The table collects calculated band gaps for 6 crystals that contain oxygen. The method was G0W0@PBE, and the program VASP 6.6.1. The calculations use structures that had previously been relaxed with r2SCAN+D3(BJ). Unlike the other columns, the mean atomic mass was not calculated but taken from the formula.

| crystal | structure | band gap (eV) | mean atomic mass (u) |
|---|---|---|---|
| MgH2O2 | P-3m1 | 7.6 | 12 |
| CrO3 | Ama2 | 3.8 | 25 |
| MgZrO3 | P4mm | 3.6 | 33 |
| MgSnO3 | P4mm | 2.7 | 38 |
| AgNO2 | Imm2 | 3.0 | 38 |
| MgSn5O6 | Pm | 1.6 | 59 |

There is a tendency for band gap and mean atomic mass to run in opposite directions: a larger band gap generally comes with a lower mean atomic mass.